Calculations with PBE in VASP supplied the ionisation energy, electron affinity and band gap shown for the 11 films with (11-20) faces that contain selenium in this table.

| crystal | crystal structure | film | ionisation energy (eV) | electron affinity (eV) | band gap (eV) |
|---|---|---|---|---|---|
| AlInCu2Se4(11-20) | P-3m1 | 5.9 Å | 5.5 | 4.51 | 1.005 |
| ZnHgSe2(11-20) | R3m | 6.3 Å | 5.6 | 4.44 | 1.125 |
| Li2Ga2TeSe3(11-20) | – | 8 Å, Te at the surface | 5.7 | 4.41 | 1.242 |
| Cd5Se2S3(11-20) | R-3m | 4.0 Å | 5.4 | 4.30 | 1.075 |
| Cd5Te2Se2S(11-20) | R3m | 8.9 Å | 5.6 | 4.24 | 1.328 |
| Cd3Hg2SeS4(11-20) | R3m | 4.2 Å | 5.8 | 4.11 | 1.660 |
| ZnCdTeSe(11-20) | R3m | 6.6 Å | 5.5 | 3.96 | 1.510 |
| Zn2Cd2Te3Se(11-20) | R3m | 8.9 Å | 5.4 | 3.95 | 1.417 |
| CdPbSeS(11-20) | R3m | 10.6 Å | 5.2 | 3.58 | 1.629 |
| Mg2Cd2TeSe3(11-20) | P3m1 | 4.4 Å | 6.0 | 3.52 | 2.492 |
| Pb4SeS3(11-20) | R-3m | 8.6 Å | 4.7 | 3.34 | 1.337 |

On the whole, the electron affinity runs against the band gap. Where the band gap is larger, the electron affinity is usually smaller. Compare Cd3Hg2SeS4(11-20) with Pb4SeS3(11-20). The former has the larger band gap, 1.660 eV against 1.337 eV, but its electron affinity is larger, 4.11 eV against 3.34 eV.